# Table of elastic constant C11, elastic constant C44 and formation energy for crystals of space group P3m1 that contain tin

This table covers 11 crystals of space group P3m1 that contain tin. It gives their elastic constant C11, elastic constant C44 and formation energy, calculated with PET-OMat-S. The program was UPET.

```
crystal     C11 (GPa)  C44 (GPa)  formation energy (eV/atom)
Cu5Pd4Sn3       177.8       13.1                     -0.2457
CoNiSn          236.9       15.1                     -0.0074
NiCuSn           86.5       15.7                      0.2389
InCuSn           51.9       17.2                      0.0940
Hf2GeSn          26.2       19.2                      0.3714
Si5Ge2Sn5        76.3       20.3                      0.1863
Co7Au2Sn3       205.1       25.0                      0.1347
Si4Ge3Sn5        91.0       26.6                      0.1301
CoCuPdSn        113.7       29.3                      0.1625
V2GeSn           70.2       57.9                      0.3325
Nb2CoCuSn2      219.3       69.7                     -0.0522
```

Of all entries, Hf2GeSn has the highest formation energy: 0.3714 eV/atom. At the other end is Cu5Pd4Sn3, with -0.2457 eV/atom. There is a negative tendency. Where the elastic constant C11 is higher, the formation energy is mostly lower. Compare NiCuSn and InCuSn. The elastic constant C11 of NiCuSn is higher: 86.5 GPa against 51.9 GPa. But its formation energy is higher: 0.2389 eV/atom against 0.0940 eV/atom. Of the crystals listed, 4 contain germanium. Mean formation energy: 0.2551 eV/atom. Mean for the remainder: 0.0464 eV/atom.